# Change in volume per atom and substitution energy of point defects in crystals that contain arsenic

Here are 8 point defects in crystals that contain arsenic. The change in volume per atom and substitution energy in each row come from PBE calculations run in the unnamed plane-wave code.

```json
[
  {"crystal": "AlGa5As6", "crystal structure": "R3", "defect": "S-doped, cell of 24 atoms", "change in volume (%)": 0.153, "substitution energy (eV)": 0.27},
  {"crystal": "AlGaAsN", "crystal structure": "Pmm2", "defect": "C-doped, cell of 32 atoms", "change in volume (%)": 0.450, "substitution energy (eV)": 1.57},
  {"crystal": "Cd2Sn2AsP3", "crystal structure": "C2", "defect": "Zn-doped, cell of 32 atoms", "change in volume (%)": -1.434, "substitution energy (eV)": -0.20},
  {"crystal": "BaSrPd4As4", "crystal structure": "C2/m", "defect": "Zn-doped, cell of 30 atoms", "change in volume (%)": 0.243, "substitution energy (eV)": 0.45},
  {"crystal": "Al3As2P", "crystal structure": "Imm2", "defect": "Te-doped, cell of 30 atoms", "change in volume (%)": 1.178, "substitution energy (eV)": 1.20},
  {"crystal": "Ga7Sb6As", "crystal structure": "R3m", "defect": "S-doped, cell of 42 atoms", "change in volume (%)": -0.599, "substitution energy (eV)": -0.08},
  {"crystal": "ZnSiAs2", "crystal structure": "R3m", "defect": "Sb-doped, cell of 28 atoms", "change in volume (%)": 3.919, "substitution energy (eV)": 1.77},
  {"crystal": "AlGaBAs3", "crystal structure": "P3m1", "defect": "Si-doped, cell of 54 atoms", "change in volume (%)": -0.207, "substitution energy (eV)": 1.02}
]
```

The change in volume per atom ranges from -1.434 % for Zn-doped Cd2Sn2AsP3 up to 3.919 % for Sb-doped ZnSiAs2. Crystals with a larger change in volume per atom mostly have a higher substitution energy too. Si-doped AlGaBAs3 and S-doped AlGa5As6 are one counterexample. The change in volume per atom of S-doped AlGa5As6 (0.153 %) is larger than that of Si-doped AlGaBAs3 (-0.207 %), but the substitution energy of S-doped AlGa5As6 (0.27 eV) is lower than that of Si-doped AlGaBAs3 (1.02 eV).

The energies are for neutral defects, and the reference for added or removed atoms is the pure elements.